A survey of density and lattice parameter a in crystals with the rock-salt structure

The table below lists the calculated density and lattice parameter a of 15 crystals with the rock-salt structure, obtained with r2SCAN in VASP. Unlike the other columns, the mean atomic mass comes from the formula alone rather than from the calculations.

| crystal | density (g/cm³) | a (Å) | mean atomic mass (u) |
|---|---|---|---|
| GaN | 7.37 | 4.225 | 41.9 |
| FeO | 6.15 | 4.266 | 35.9 |
| TiB | 4.18 | 4.534 | 29.3 |
| MoS | 6.62 | 5.045 | 64.0 |
| GaP | 5.00 | 5.115 | 50.3 |
| MoGe | 8.36 | 5.117 | 84.3 |
| GaAs | 6.35 | 5.330 | 72.3 |
| ScCu | 4.70 | 5.352 | 54.3 |
| LuSe | 9.51 | 5.619 | 127.0 |
| TiTe | 6.47 | 5.647 | 87.7 |
| WSe | 9.67 | 5.652 | 131.4 |
| GaSb | 6.71 | 5.746 | 95.7 |
| GaTl | 8.94 | 5.883 | 137.1 |
| LaSe | 6.37 | 6.103 | 108.9 |
| RbCl | 2.77 | 6.619 | 60.5 |

Broadly, crystals with a higher mean atomic mass also tend to have a larger lattice parameter a. LuSe does not fit this tendency: its mean atomic mass is higher than that of RbCl (127.0 u against 60.5 u), yet its lattice parameter a is smaller (5.619 Å against 6.619 Å). Among these crystals, RbCl has the largest lattice parameter a at 6.619 Å, while GaN has the smallest at 4.225 Å.